For this table we calculated the ionisation energy, electron affinity and minimum direct gap of 7 films with (100) faces, using SCAN as implemented in VASP. Before these calculations, the crystal structures had been relaxed with r2SCAN.

\begin{tabular}{lrrrrr}
\hline
crystal & crystal structure & film & ionisation energy (eV) & electron affinity (eV) & minimum direct gap (eV) \\
\hline
In3SbAs2(100) & I-4m2 & 6.6 Å & 4.817 & 4.42 & 0.782 \\
RbAuI3(100) & C2/m & 11.7 Å & 5.287 & 4.34 & 1.052 \\
SiSn(100) & Imm2 & 8.4 Å, H-capped & 4.704 & 3.39 & 1.318 \\
B3P2N(100) & Imm2 & 6.0 Å & 5.805 & 4.57 & 1.601 \\
Cd3SeS2(100) & Imm2 & 8.4 Å & 6.179 & 4.26 & 1.923 \\
HfO2(100) & Pca2\_1 & 5.2 Å & 7.744 & 3.22 & 4.526 \\
Li2SO4(100) & P2\_1/c & 8.1 Å & 7.519 & 0.88 & 6.646 \\
\hline
\end{tabular}

Among the crystals in the table, HfO2(100) has the highest ionisation energy at 7.744 eV, and SiSn(100) has the lowest at 4.704 eV. Crystals with a higher ionisation energy tend to have a larger minimum direct gap as well, though not in every case. One exception is In3SbAs2(100). Its ionisation energy is higher than that of SiSn(100) (4.817 eV against 4.704 eV), yet its minimum direct gap is smaller (0.782 eV against 1.318 eV).